**Band gap, formation energy and mean nearest-neighbour distance across crystals that contain zinc**

The table lists the band gap, formation energy and mean nearest-neighbour distance of 15 crystals that contain zinc, which we calculate with PBE in VASP 6.6.1.

| crystal | structure | band gap (eV) | formation energy (eV/atom) | mean nearest-neighbour distance (Å) |
|---|---|---|---|---|
| Zn3CdO4 | Pm-3m | 0.0 | −1.1327 | 2.24 |
| Ca2Zn3Si | R-3m | 0.0 | −0.2779 | 2.88 |
| ZnHg2Te3 | C2 | 0.6 | −0.1761 | 2.71 |
| Zn4Ni3Pt | R3 | 0.0 | −0.2128 | 2.46 |
| Zn2HgTe2S | P3m1 | 0.0 | −0.3643 | 2.56 |
| Zn4PbSe5 | I4/mmm | 0.0 | −0.3515 | 2.63 |
| ZnBe4Cu | F-43m | 0.0 | −0.0680 | 2.27 |
| Mg2Zn3CdSe5S | P3m1 | 1.1 | −0.8569 | 2.52 |
| Zn3CdSe4 | P-43m | 0.9 | −0.6731 | 2.52 |
| Zn3CdTe2O2 | P-4m2 | 0.0 | −0.6833 | 2.33 |
| Zn3Sn2O5 | R3m | 0.0 | −1.1691 | 2.07 |
| Mg2Zn3CdO6 | Pm | 1.2 | −1.6887 | 2.15 |
| Zn3BeS4 | P-43m | 2.7 | −0.8464 | 2.22 |
| Zr2Zn5Pd5 | Cm | 0.0 | −0.4082 | 2.62 |
| ZnSiPb | P6_3/mmc | 0.0 | 0.4888 | 2.95 |

In most cases, the crystal with the larger mean nearest-neighbour distance also has the higher formation energy. The tendency does not hold for Zr2Zn5Pd5 and ZnBe4Cu. With a mean nearest-neighbour distance of 2.62 Å, Zr2Zn5Pd5 exceeds ZnBe4Cu (2.27 Å) in this respect, but its formation energy of −0.4082 eV/atom is lower than that of ZnBe4Cu, which is −0.0680 eV/atom. The formation energy separates Zn3CdO4 (−1.1327 eV/atom) clearly from ZnBe4Cu (−0.0680 eV/atom), even though their values of mean nearest-neighbour distance are nearly equal at 2.24 Å and 2.27 Å. Separating the 4 crystals that contain oxygen from the rest gives mean values of formation energy of −1.1684 eV/atom and −0.3406 eV/atom, respectively.

Band gaps calculated with PBE are usually smaller than measured ones.